We ran PBEsol in the unnamed code on 8 crystals that contain silver. What came out is the density, formation energy and volume per atom you see in the table. One column doesn't come from the calculations: the mean atomic mass. You get that from the formula.

| crystal | structure | mean atomic mass (u) | density (g/cm³) | formation energy (eV/atom) | volume per atom (Å³) |
|---|---|---|---|---|---|
| Li4AgF5 | I4/mmm | 23.1 | 3.63 | −2.41 | 10.539 |
| K2AgPdF6 | Fm-3m | 40.6 | 4.28 | −1.86 | 15.761 |
| Ba2Ag2AsP | P-6m2 | 99.4 | 6.38 | −0.79 | 25.876 |
| Al3Ni2Ag | P4/mmm | 51.0 | 6.47 | −0.48 | 13.098 |
| Y3Ag4 | R-3 | 99.7 | 7.45 | −0.32 | 22.237 |
| AgBSe2 | I-42d | 69.2 | 6.18 | −0.06 | 18.592 |
| GaCuAg5Sn | Amm2 | 98.9 | 9.87 | 0.00 | 16.647 |
| Ag6Au7 | R-3m | 155.8 | 14.40 | 0.05 | 17.975 |

Put the mean atomic mass next to the volume per atom. Mostly, when one goes up, so does the other. The trend isn't perfect. Compare Ag6Au7 with Ba2Ag2AsP. Mean atomic mass: 155.8 u and 99.4 u. Volume per atom: 17.975 Å³ and 25.876 Å³. So Ag6Au7 has the higher mean atomic mass, but its volume per atom is smaller. The mean atomic mass of Ba2Ag2AsP is 99.4 u. For GaCuAg5Sn it's 98.9 u. Almost the same. But the volume per atom is 25.876 Å³ for one and 16.647 Å³ for the other.